This table gives 14 crystals of space group P4mm with their lattice parameter a and c-axis product of resistivity and mean free path, calculated in Quantum ESPRESSO with PBEsol.

```json
[
  {"crystal": "TaCuW2", "a (Å)": 3.21, "c-axis product of resistivity and mean free path (×10⁻¹⁶ Ω m²)": 17.27},
  {"crystal": "TaW2Mo", "a (Å)": 3.17, "c-axis product of resistivity and mean free path (×10⁻¹⁶ Ω m²)": 8.42},
  {"crystal": "AlCuIrRu", "a (Å)": 2.85, "c-axis product of resistivity and mean free path (×10⁻¹⁶ Ω m²)": 21.04},
  {"crystal": "Al3NiPtRu", "a (Å)": 3.03, "c-axis product of resistivity and mean free path (×10⁻¹⁶ Ω m²)": 31.70},
  {"crystal": "Al3NiRhRu", "a (Å)": 2.97, "c-axis product of resistivity and mean free path (×10⁻¹⁶ Ω m²)": 25.68},
  {"crystal": "NiRuSiGe", "a (Å)": 2.93, "c-axis product of resistivity and mean free path (×10⁻¹⁶ Ω m²)": 16.80},
  {"crystal": "Al3NiCuRu", "a (Å)": 2.97, "c-axis product of resistivity and mean free path (×10⁻¹⁶ Ω m²)": 14.59},
  {"crystal": "TiAlCu2", "a (Å)": 2.91, "c-axis product of resistivity and mean free path (×10⁻¹⁶ Ω m²)": 9.59},
  {"crystal": "TaAlRhRu", "a (Å)": 2.99, "c-axis product of resistivity and mean free path (×10⁻¹⁶ Ω m²)": 9.00},
  {"crystal": "TiAlPt2", "a (Å)": 3.39, "c-axis product of resistivity and mean free path (×10⁻¹⁶ Ω m²)": 10.95},
  {"crystal": "Al3NiCuPt", "a (Å)": 2.98, "c-axis product of resistivity and mean free path (×10⁻¹⁶ Ω m²)": 14.50},
  {"crystal": "TiAlAg2", "a (Å)": 2.87, "c-axis product of resistivity and mean free path (×10⁻¹⁶ Ω m²)": 11.12},
  {"crystal": "Pt2SiGe", "a (Å)": 3.46, "c-axis product of resistivity and mean free path (×10⁻¹⁶ Ω m²)": 21.59},
  {"crystal": "TiTaW2", "a (Å)": 3.16, "c-axis product of resistivity and mean free path (×10⁻¹⁶ Ω m²)": 7.07}
]
```

Here lattice parameter a says little about c-axis product of resistivity and mean free path.